The following table gives volume per atom and density for 8 crystals that contain tellurium. These are calculated values, obtained with the unnamed code at the PBE level. Mean atomic masses are taken from the formulae rather than from the calculations.

```json
[
  {"crystal": "Bi2Te3 (C2/m)", "mean atomic mass (u)": 160.15, "volume per atom (Å³)": 36.72, "density (g/cm³)": 7.242},
  {"crystal": "BiTe4 (P6/mmm)", "mean atomic mass (u)": 143.88, "volume per atom (Å³)": 43.23, "density (g/cm³)": 5.527},
  {"crystal": "Sn4Te (P4/mmm)", "mean atomic mass (u)": 120.49, "volume per atom (Å³)": 37.78, "density (g/cm³)": 5.295},
  {"crystal": "GaInTe3 (P6/mmm)", "mean atomic mass (u)": 113.47, "volume per atom (Å³)": 38.41, "density (g/cm³)": 4.905},
  {"crystal": "TiSn2Te3 (P6/mmm)", "mean atomic mass (u)": 111.35, "volume per atom (Å³)": 27.48, "density (g/cm³)": 6.728},
  {"crystal": "Na2Sr2Te3 (P6/mmm)", "mean atomic mass (u)": 86.29, "volume per atom (Å³)": 39.04, "density (g/cm³)": 3.670},
  {"crystal": "Be3Te4 (P-4m2)", "mean atomic mass (u)": 76.78, "volume per atom (Å³)": 25.24, "density (g/cm³)": 5.050},
  {"crystal": "Al3Te3H2 (Pm-3m)", "mean atomic mass (u)": 58.22, "volume per atom (Å³)": 21.59, "density (g/cm³)": 4.478}
]
```

Crystals whose density is higher mostly show a higher mean atomic mass as well. This does not hold for every pair. TiSn2Te3 has the higher density (6.728 g/cm³ against 5.295 g/cm³ for Sn4Te), yet its mean atomic mass is lower: 111.35 u against 120.49 u. Sn4Te is the less dense of the two despite its heavier atoms, because they take up more room: 37.78 Å³ per atom against 27.48 Å³ for TiSn2Te3. The highest density belongs to Bi2Te3 (7.242 g/cm³) and the lowest to Na2Sr2Te3 (3.670 g/cm³).